**Point defects in crystals that contain platinum, maximum shift of a host atom, density of states near the Fermi level and defect formation energy**

This table holds the calculated maximum shift of a host atom, density of states near the Fermi level and defect formation energy of 19 point defects in crystals that contain platinum. The calculations were done in VASP at the PBEsol level.

| crystal | crystal structure | defect | max. shift of a host atom (Å) | DOS within 0.4 eV of the Fermi level (states/eV per atom) | defect formation energy (eV) |
|---|---|---|---|---|---|
| La2ZnPtGe2 | P-6m2 | La vacancy, cell of 23 atoms | 0.12 | 0.63 | 4.13 |
| In7Pt3 | Im-3m | Pt interstitial, cell of 41 atoms | 0.10 | 0.28 | 2.31 |
| PtSi | Pnma | Pt interstitial, cell of 33 atoms | 0.39 | 0.24 | 3.46 |
| Al3NiCuPt | P4mm | Al-on-Cu antisite, cell of 24 atoms | 0.22 | 0.31 | 1.17 |
| AlPt3 | P4/mbm | Al vacancy, cell of 31 atoms | 0.10 | 0.63 | 1.08 |
| Al2NiCuPt | P3m1 | Al vacancy (next to 3 Al, 3 Cu, 2 Ni and 3 Pt), cell of 29 atoms | 0.14 | 0.46 | 3.11 |
| PtIrMo6 | Pm-3 | Mo-on-Ir antisite, cell of 32 atoms | 0.01 | 1.00 | 0.66 |
| ZrPtSi2 | Pmn2_1 | Pt-on-Zr antisite, cell of 32 atoms | 0.21 | 0.36 | 2.26 |
| YCdPt | I4mm | Pt-on-Cd antisite, cell of 27 atoms | 0.34 | 0.37 | -1.03 |
| ScTi2Pt9 | P4/mmm | B interstitial, cell of 25 atoms | 0.14 | 0.74 | 1.06 |
| CuPt | R-3m | Cu-on-Pt antisite, cell of 32 atoms | 0.03 | 0.50 | -0.02 |
| Al8Cu3Pt | C222 | Al-on-Cu antisite (site 2 of 3), cell of 36 atoms | 0.11 | 0.36 | 0.77 |
| Pt2MoSi3 | Pmc2_1 | B interstitial, cell of 25 atoms | 0.40 | 0.31 | 1.93 |
| Pt2Ge | P-62m | Pt vacancy (11-fold site), cell of 26 atoms | 0.16 | 0.22 | 0.34 |
| Cu6PtRh | P-6m2 | Rh-on-Cu antisite (site 1 of 2), cell of 24 atoms | 0.06 | 0.71 | 0.46 |
| BaPtSi3 | I4mm | Ba vacancy, cell of 24 atoms | 0.15 | 0.35 | 3.72 |
| Al4CuPt | P4/mmm | Pt interstitial, cell of 25 atoms | 2.81 | 0.33 | -2.25 |
| Al6CoPt3 | P3m1 | Co-on-Al antisite (site 4 of 6), cell of 30 atoms | 0.07 | 0.46 | 2.39 |
| Pt3Se4S2 | C2/m | S interstitial, cell of 28 atoms | 0.71 | 0.28 | 2.73 |

The highest density of states near the Fermi level in the table belongs to the Mo-on-Ir antisite in PtIrMo6, with 1.00 states/eV per atom, and the lowest to the Pt vacancy in Pt2Ge, with 0.22 states/eV per atom. Crystals with a higher density of states near the Fermi level mostly have a smaller maximum shift of a host atom. The Pt-on-Cd antisite in YCdPt and the Pt interstitial in In7Pt3 go against this tendency. With a density of states near the Fermi level of 0.37 states/eV per atom, the Pt-on-Cd antisite in YCdPt is above the Pt interstitial in In7Pt3 (0.28 states/eV per atom), while the maximum shift of a host atom of the Pt-on-Cd antisite in YCdPt, 0.34 Å, is larger than that of the Pt interstitial in In7Pt3, 0.10 Å. Likewise, the Pt interstitial in Al4CuPt does not follow the tendency when set beside the Pt vacancy in Pt2Ge. Its density of states near the Fermi level (0.33 states/eV per atom) is higher than that of the Pt vacancy in Pt2Ge (0.22 states/eV per atom), while its maximum shift of a host atom (2.81 Å) is larger than that of the Pt vacancy in Pt2Ge (0.16 Å).